**Table of formation energy, band gap and volume per atom for crystals of space group P2/c**

Below, the formation energy, band gap and volume per atom are listed for 8 crystals of space group P2/c. These values were obtained from calculations with LDA in GPAW. It should be borne in mind that LDA usually gives slightly smaller volumes than measured, and therefore slightly high densities.

| crystal | formation energy (eV/atom) | band gap (eV) | volume per atom (Å³) |
|---|---|---|---|
| ScNbO4 | -3.50 | 3.65 | 11.08 |
| NbGaO4 | -2.72 | 3.20 | 10.37 |
| SrLaSi4 | -0.58 | 0.00 | 21.05 |
| YTaO4 | -3.67 | 4.01 | 11.65 |
| TiVSi4 | -0.60 | 0.00 | 12.88 |
| GeSn | 0.11 | 0.00 | 21.96 |
| NbInO4 | -2.63 | 3.38 | 11.60 |
| NbAlO4 | -3.23 | 3.39 | 9.72 |

Of all crystals listed, GeSn has the largest volume per atom, at 21.96 Å³, and NbAlO4 the smallest, at 9.72 Å³. Where the volume per atom is larger, the formation energy is mostly higher too. This does not hold for YTaO4 and NbGaO4. The volume per atom of YTaO4 is larger (11.65 Å³ against 10.37 Å³), but its formation energy is lower, at -3.67 eV/atom against -2.72 eV/atom. Averaged over the 5 crystals that contain oxygen, the volume per atom comes to 10.88 Å³. The other crystals give a mean of 18.63 Å³.